Quantum ESPRESSO calculations with PBEsol provided the net spin moment per atom, density of states near the Fermi level and work function of the 6 sheets that contain cobalt in the table.

```
crystal    net moment per atom (μB)  DOS within 0.2 eV of the Fermi level (states/eV per atom)  work function (eV)
NbCoSe4                         0.1                                                       0.54                4.75
Sr2CoI2O2                       0.4                                                       0.77                4.77
CoRuCl6                         0.1                                                       0.81                6.00
CoPtBr4                         0.5                                                       1.21                4.93
CoPdBr4                         0.6                                                       1.41                5.38
CoBr2                           1.0                                                       1.69                5.60
```

The work function ranges from 4.75 eV for NbCoSe4 to 6.00 eV for CoRuCl6. In general, the work function is larger where the density of states near the Fermi level is higher. Contrary to this tendency, the work function of CoPdBr4 (5.38 eV) is smaller than that of CoRuCl6 (6.00 eV), even though the density of states near the Fermi level of CoPdBr4 (1.41 states/eV per atom) is higher than that of CoRuCl6 (0.81 states/eV per atom).